## Results for crystals that contain aluminium: maximum zone-centre phonon frequency without LO shift, longitudinal speed of sound and Debye temperature

Calculations with PET-OMAD-S in UPET gave the maximum zone-centre phonon frequency without LO shift, longitudinal speed of sound and Debye temperature of 15 crystals that contain aluminium. These values are collected in the table.

```
crystal,structure,"max. phonon at Γ, no LO shift (cm⁻¹)",longitudinal speed of sound (km/s),elastic Debye temperature (K)
Sc6AlGaN8,C2,669.12,9.199,823.2
NbAl7Rh3W,P312,377.91,5.716,400.7
Al4As3P,Amm2,395.93,5.960,390.4
Al3In2Sb2P3,Cm,409.61,4.916,301.8
YAlGaN3,C2/m,787.78,6.598,506.5
GaAlAs2,P3m1,348.26,5.071,329.4
Al2O3,R-3c,725.58,10.560,1002.4
AlInO3,R3c,670.54,6.979,599.1
Al2InAsP2,Imm2,425.96,5.633,360.2
AlInS2,C2/c,488.75,3.284,205.8
AlGa3Bi2As2,Cmm2,314.31,3.662,221.2
Al3Cu,Cu3Au type,327.96,5.638,391.8
BaMgAl3,I-4m2,318.89,5.155,351.9
Y2Al3Ga3N8,Pm,845.53,7.659,652.6
Al5As3P2,Cm,419.79,6.230,408.3
```

- In most pairs of crystals, the one with the higher longitudinal speed of sound also has the higher maximum zone-centre phonon frequency without LO shift.
- Al3Cu is an exception. Its longitudinal speed of sound is higher than that of AlInS2, 5.638 km/s against 3.284 km/s. Yet its maximum zone-centre phonon frequency without LO shift is lower, 327.96 cm⁻¹ against 488.75 cm⁻¹.
- Averaged over the 3 crystals that contain nitrogen, the maximum zone-centre phonon frequency without LO shift is 767.48 cm⁻¹. Averaged over the others, it is 435.29 cm⁻¹.
- The maximum zone-centre phonon frequency without LO shift is highest for Y2Al3Ga3N8 and lowest for AlGa3Bi2As2. The values are 845.53 cm⁻¹ and 314.31 cm⁻¹.